### Calculated minimum direct gaps of crystals that contain tellurium

This table holds calculated minimum direct gaps for 13 crystals that contain tellurium. The method is LDA, and the program is FLEUR MaX-R8.1. The structures used here were relaxed with r2SCAN+D3(BJ) in advance. The column of mean atomic mass follows directly from each formula.

| crystal | minimum direct gap (eV) | mean atomic mass (u) |
|---|---|---|
| HgTe (P3_221) | 0.67 | 164.1 |
| BiTeI (P6_3mc) | 1.19 | 154.5 |
| CdPbTe2 (R3m) | 0.84 | 143.7 |
| BiSbTe3 (P2/m) | 0.21 | 142.7 |
| Bi5SbTe5Se4 (P3m1) | 0.32 | 141.4 |
| BiTeBr (P6_3mc) | 1.06 | 138.8 |
| Bi4TeSe5 (Cm) | 0.22 | 135.8 |
| WTeSe (P6_3mc) | 1.28 | 130.1 |
| TeI2 (rutile) | 0.69 | 127.1 |
| BiTeCl (P6_3mc) | 1.13 | 124.0 |
| BiTeF (P6_3mc) | 1.32 | 118.5 |
| Sb2TeSe2 (R3m) | 0.45 | 105.8 |
| Ga2TeSe (P-3m1) | 0.36 | 86.5 |

The minimum direct gap is largest for BiTeF, at 1.32 eV, and smallest for BiSbTe3, at 0.21 eV. The minimum direct gap does not follow the mean atomic mass in any clear way. The 3 entries that contain antimony average 0.33 eV in minimum direct gap, against 0.88 eV for all other entries. One element changes down a group, yet the minimum direct gap rises at some steps and falls at others (BiTeF 1.32 eV, BiTeCl 1.13 eV, BiTeBr 1.06 eV, BiTeI 1.19 eV). With almost equal mean atomic masses, 141.4 u and 138.8 u, Bi5SbTe5Se4 and BiTeBr still differ clearly in minimum direct gap: 0.32 eV against 1.06 eV.